### Computed mean nearest-neighbour distance and lattice parameter c for crystals of space group Pmc2_1 that contain nitrogen

Below are mean nearest-neighbour distance and lattice parameter c for 13 crystals of space group Pmc2_1 that contain nitrogen. All numbers come from our own MACE-MPA-0 calculations in MACE 0.3.16.

| crystal | mean nearest-neighbour distance (Å) | c (Å) |
|---|---|---|
| AlGaPN | 2.0544 | 5.7040 |
| Al2PN | 2.0300 | 5.6503 |
| AlIn3N4 | 2.0456 | 5.6046 |
| Zn3WN4 | 1.8948 | 5.4479 |
| InAlN2 | 1.9690 | 5.4282 |
| GaAlN2 | 1.9179 | 5.1537 |
| InBPN | 1.8657 | 5.1343 |
| GaAl3N4 | 1.9089 | 5.1001 |
| GaBPN | 1.8053 | 5.0662 |
| AlBAsN | 1.8261 | 4.9897 |
| MgAlNO | 1.8963 | 4.9311 |
| AlBPN | 1.8033 | 4.9195 |
| AlBN2 | 1.6621 | 4.5571 |

- The mean nearest-neighbour distance is largest for AlGaPN (2.0544 Å) and smallest for AlBN2 (1.6621 Å).
- The lattice parameter c and the mean nearest-neighbour distance tend to rise together here: a larger lattice parameter c usually comes with a larger mean nearest-neighbour distance.
- Not every pair follows the pattern. For Zn3WN4 and GaAlN2, the lattice parameters c are 5.4479 Å and 5.1537 Å, so Zn3WN4 has the larger lattice parameter c, yet the mean nearest-neighbour distances are 1.8948 Å and 1.9179 Å, and the mean nearest-neighbour distance of Zn3WN4 is the smaller one.
- Replacing one element by the next heavier member of its group raises the mean nearest-neighbour distance each time: AlBPN 1.8033 Å, GaBPN 1.8053 Å, InBPN 1.8657 Å.